# Calculated mean nearest-neighbour distance and density across crystals of three elements

Using PET-OMAD-S in UPET 0.3.1, we calculated the mean nearest-neighbour distance and density of 10 crystals of three elements, and the results are listed below.

```
crystal   structure  mean nearest-neighbour distance (Å)  density (g/cm³)
RbK3Br4       Pm-3m                                3.318            2.968
Pt3WSi4          Pm                                2.455           12.342
CoIrSi2        P2_1                                2.358           10.662
LiNbS3          R3c                                2.347            3.464
Ca3MgO4       Pm-3m                                2.331            3.418
Co3NiSi8       R-3m                                2.282            5.063
Y7GaN8        P-6m2                                2.260            5.164
Zn6WO8        Fm-3m                                2.084            7.215
WSnO4          Cmmm                                2.008            8.518
Al4AsN3        Amm2                                1.976            3.573
```

No clear pattern connects density with mean nearest-neighbour distance across the table. The largest mean nearest-neighbour distance in the table belongs to RbK3Br4 (3.318 Å). The smallest mean nearest-neighbour distance belongs to Al4AsN3 (1.976 Å).